Table of density, longitudinal speed of sound and elastic constant C11 for crystals that contain silicon

This entry recorded the density, longitudinal speed of sound and elastic constant C11 of 18 crystals that contain silicon. All values were calculated at the PBEsol level with VASP.

```
crystal                density (g/cm³)  longitudinal speed of sound (km/s)  C11 (GPa)
CaSi2 (P4_332)                     2.5                                 6.2         79
SiGe3Sn2 (P3m1)                    5.1                                 4.6        113
BaSi2 (CdI2 type)                  4.4                                 5.0        120
Be2SiSnAs4 (I-4)                   4.7                                 5.4        121
TiSiO4 (F-43m)                     1.9                                 8.9        139
Si3Sn (R-3m)                       3.6                                 6.1        142
SiGe2 (I4_1/amd)                   4.4                                 5.8        159
Ni2Si (I4/mmm)                     6.7                                 6.1        228
ScPdSi (P-62m)                     6.2                                 6.2        237
SnSiO4 (I-4m2)                     5.2                                 7.4        293
MnCdCoSi (P4mm)                    8.2                                 5.6        298
YOs2Si2 (I4/mmm)                  10.6                                 5.3        302
NbCoSi (half-Heusler)              6.9                                 7.2        363
TiNb2Si2 (P4/mbm)                  6.3                                 7.7        367
NbSi2 (P6_422)                     5.7                                 8.2        374
Co3IrSi4 (R3)                      8.8                                 6.7        383
SnSiO4 (I4_1/a)                    6.0                                 7.1        407
Si5PbN8 (R-3m)                     5.8                                 9.3        534
```

Crystals with a higher elastic constant C11 tended to have a higher density as well. Compared with MnCdCoSi, Si5PbN8 had a higher elastic constant C11, 534 GPa against 298 GPa, but a lower density, 5.8 g/cm³ against 8.2 g/cm³, contrary to the tendency. Taken separately, the 3 crystals that contain niobium averaged 368 GPa in elastic constant C11, while the others averaged 237 GPa.